This report covers 14 crystals of four elements. Their Debye temperature, longitudinal speed of sound, elastic constant C13 and density were obtained from SevenNet-0 calculations carried out with SevenNet 0.13.0.

```
crystal              elastic Debye temperature (K)  longitudinal speed of sound (km/s)  C13 (GPa)  density (g/cm³)
CuSeCN (P6_3mc)                             188.65                                3.50       29.8              3.5
Ca2Eu2As2O (I4/mmm)                         236.12                                3.90       28.1              5.4
CoNi2RuSi8 (R3m)                            244.98                                5.95      148.2              5.1
TaNb3CN3 (P3m1)                             257.26                                5.69      202.9              7.8
LaNi2SiGe (I4mm)                            295.55                                4.79       90.6              7.0
La2ZrPbO6 (R-3)                             317.61                                4.63       40.6              6.6
SrCaNF (R3m)                                332.62                                4.98       31.0              3.8
FeCo2MoP2 (P-62m)                           352.92                                5.51      144.6              7.9
AlFeBi2O6 (R3)                              361.38                                4.11       14.1              8.3
ZrHfSeC (R3m)                               366.65                                5.13      100.5              9.1
Ti2MnCdO6 (R3)                              443.11                                6.41       95.5              5.1
LaNbSi2O8 (I-4m2)                           490.72                                7.14      122.4              4.7
Nb2VCN2 (P-3m1)                             496.39                                7.43      257.8              7.3
TiNb2CN2 (P-6m2)                            643.89                                8.17      169.7              6.9
```

The highest elastic constant C13 belongs to Nb2VCN2 (257.8 GPa), the lowest elastic constant C13 to AlFeBi2O6 (14.1 GPa). The longitudinal speed of sound and the elastic constant C13 broadly move together here. Where the longitudinal speed of sound is higher, the elastic constant C13 is mostly higher too.

Compare Ti2MnCdO6 with FeCo2MoP2. Although Ti2MnCdO6 has a higher longitudinal speed of sound (6.41 km/s versus 5.51 km/s), its elastic constant C13 is lower (95.5 GPa versus 144.6 GPa). The 4 crystals that contain niobium have a mean elastic constant C13 of 188.2 GPa, the others one of 72.3 GPa.